Calculated formation energy and density of states near the Fermi level of crystals that contain copper

Calculations with PBEsol, run in Quantum ESPRESSO 7.5, supplied the formation energy and density of states near the Fermi level of the 8 crystals that contain copper collected in the table below. One column stands apart: the mean atomic mass is read off the formula, not obtained from the calculations.

```
crystal	formation energy (eV/atom)	DOS within 0.2 eV of the Fermi level (states/eV per atom)	mean atomic mass (u)
SrCu2Ge2 (I4/mmm)	-0.41	0.31	71.99
AlNiCuPt (P4mm)	-0.34	0.49	86.08
Cu3Ru (P4/mmm)	0.19	0.80	72.93
Al2Cu (Cmcm)	-0.06	0.34	39.17
CdCu4O5 (I-4m2)	-0.53	0.98	44.66
CrCoCu (Imm2)	0.18	0.94	58.16
CuSe (zinc blende)	-0.10	0.77	71.26
CoCuSi4 (R-3m)	-0.25	0.28	39.14
```

Comparing the density of states near the Fermi level with the formation energy reveals no obvious pattern among these crystals. The formation energy spans a range from -0.53 eV/atom for CdCu4O5 up to 0.19 eV/atom for Cu3Ru.